### Effective hole mass, volume per atom, formation energy and effective electron mass of crystals that contain aluminium

For 10 crystals that contain aluminium I calculated the effective hole mass, volume per atom, formation energy and effective electron mass with PBE in VASP. The results are in the table that follows.

| crystal | structure | hole mass (mₑ) | volume per atom (Å³) | formation energy (eV/atom) | electron mass (mₑ) |
|---|---|---|---|---|---|
| Al4Bi3AsO12 | R3m | 1.51 | 11.612 | −2.055 | 0.405 |
| AlGa5As2P4 | P3m1 | 0.17 | 22.087 | −0.262 | 0.224 |
| Ti2AlNi2P | R3m | 0.70 | 14.698 | −0.679 | 0.876 |
| GaAlAs2 | P3m1 | 0.14 | 23.640 | −0.407 | 0.056 |
| AlGaBAs3 | C222_1 | 0.19 | 19.935 | −0.182 | 0.312 |
| AlGaAg2S4 | I-4 | 0.59 | 21.854 | −0.635 | 0.183 |
| Al3GaAs3P | R3m | 0.20 | 22.883 | −0.467 | 0.095 |
| Al2Ga5InP8 | Cm | 0.29 | 21.515 | −0.429 | 0.150 |
| Al3Ga2InN6 | P3m1 | 0.75 | 11.861 | −0.782 | 0.224 |
| Y4Sc2AlInN8 | P1 | 0.71 | 13.266 | −1.348 | 0.421 |

No crystal in the table exceeds GaAlAs2 in volume per atom (23.640 Å³), and none falls below Al4Bi3AsO12 (11.612 Å³). Effective hole mass and volume per atom broadly move in opposite directions. Most crystals with a larger effective hole mass have a smaller volume per atom.

An example against the trend: AlGaAg2S4 has a larger effective hole mass than AlGaBAs3, 0.59 mₑ compared with 0.19 mₑ, and still a larger volume per atom, 21.854 Å³ compared with 19.935 Å³. Crystals that contain gallium (7 of them) average 20.539 Å³ in volume per atom, while the remaining ones average 13.192 Å³. Calculations of this kind cannot tell me whether every crystal here can be made, and some are known only on paper.